## The elastic constant C13, minimum optical phonon frequency and lattice parameter a of crystals of space group P-4m2 that contain sulfur, as calculated

The following table holds calculated values of the elastic constant C13, minimum optical phonon frequency and lattice parameter a for 6 crystals of space group P-4m2 that contain sulfur. The calculations were done with PBEsol in the unnamed code. The column with the mean atomic mass is given by the formula alone and is not a calculated result.

| crystal | C13 (GPa) | mean atomic mass (u) | min. optical phonon at Γ (cm⁻¹) | a (Å) |
|---|---|---|---|---|
| Zn2SeS | 58.49 | 60.45 | 77.99 | 3.89 |
| Cd6SeS5 | 53.34 | 76.14 | 33.66 | 4.15 |
| Hf2SiGeS2 | 82.29 | 86.97 | 97.79 | 3.54 |
| Al3CuP2S2 | 70.16 | 33.82 | 77.00 | 3.80 |
| Ga3CuP2S2 | 66.17 | 49.85 | 72.81 | 3.79 |
| ZnCuS2 | 78.42 | 48.26 | 93.44 | 3.67 |

Where the elastic constant C13 is higher, the lattice parameter a is mostly smaller. Against this tendency, Al3CuP2S2 has a higher elastic constant C13 than Ga3CuP2S2 (70.16 GPa against 66.17 GPa) and still a larger lattice parameter a (3.80 Å against 3.79 Å). Of all crystals listed, Hf2SiGeS2 has the highest elastic constant C13, at 82.29 GPa, and Cd6SeS5 the lowest, at 53.34 GPa.

Whether all of these crystals can actually be made is not shown by such calculations, and some exist only on paper.